**Calculated density and volume per atom for crystals of space group Pmm2 that contain oxygen**

Here are calculated values for 11 crystals of space group Pmm2 that contain oxygen, covering density and volume per atom, obtained with PET-OMAD-S using UPET. The mean atomic mass given in the table is derived from the formula alone.

```
crystal     density (g/cm³)  volume per atom (Å³)  mean atomic mass (u)
InCuTeO                 6.6                20.305                 80.49
Ba2TaBiO6               7.3                17.419                 76.06
Ta3SbO10                7.1                13.798                 58.90
Ba3ZrTi2O9              6.1                13.448                 49.53
Ba2TiSnO6               6.6                13.419                 53.72
Ba2GaPO6                5.9                13.261                 47.14
Ba2VGaO6                6.5                12.553                 49.13
BaSrTi2O6               5.7                12.240                 41.67
ZrHf3O8                 9.6                10.923                 62.89
Hf3TiO8                 9.3                10.623                 59.28
NaLiCo2O4               4.6                 9.495                 26.47
```

The density spans from 4.6 g/cm³ for NaLiCo2O4 up to 9.6 g/cm³ for ZrHf3O8. As a rough rule in this table, the mean atomic mass is higher for crystals whose density is higher, although not every pair follows it. The trend breaks for Hf3TiO8 relative to InCuTeO, where a higher density (9.3 g/cm³ rather than 6.6 g/cm³) comes with a mean atomic mass that is lower, namely 59.28 u rather than 80.49 u. Compared with Hf3TiO8, the crystal InCuTeO has heavier atoms, yet it is less dense. This comes down to volume: InCuTeO has 20.305 Å³ per atom and Hf3TiO8 has 10.623 Å³, and because density is mean atomic mass divided by volume per atom, the larger volume more than makes up for the heavier atoms. InCuTeO and Ba2VGaO6 have nearly the same density (6.6 g/cm³ and 6.5 g/cm³), yet their mean atomic mass differs clearly, at 80.49 u and 49.13 u.